Calculated maximum shift of a host atom and defect formation energy for a set of hydrogen interstitials

Calculations with PBE in Quantum ESPRESSO 7.5 provided the maximum shift of a host atom and defect formation energy of the 11 hydrogen interstitials collected in the following table.

```
crystal,crystal structure,defect,max. shift of a host atom (Å),defect formation energy (eV)
Zr,hcp,"H interstitial, cell of 37 atoms",0.0,-0.42
ZrHfN2,P-6m2,"H interstitial, cell of 37 atoms",0.1,0.52
Mo3Si,Pm-3n,"H interstitial, cell of 33 atoms",0.1,1.11
SiGeO4,Cmmm,"H interstitial, cell of 25 atoms",0.2,2.80
YNbO4,P2/c,"H interstitial, cell of 25 atoms",0.2,1.70
LiNbO3,R3c,"H interstitial, cell of 41 atoms",0.3,1.02
Si5GeN8,I-4,"H interstitial, cell of 29 atoms",0.3,2.74
ZrO2,P2_1/c,"H interstitial, cell of 25 atoms",0.3,2.04
NbO2,I4_1/a,"H interstitial, cell of 25 atoms",0.3,0.98
InAgO2,R-3m,"H interstitial, cell of 29 atoms",0.6,0.35
MgZn5O6,Cm,"H interstitial, cell of 25 atoms",0.8,1.41
```

In the present set, the maximum shift of a host atom offers no clear indication of the defect formation energy. Taken as a group, the 3 crystals that contain silicon reach a mean defect formation energy of 2.22 eV. The mean for the rest of the table is 0.95 eV.

The defects are neutral, and their energies correspond to the exchange of atoms with the elements in their pure form.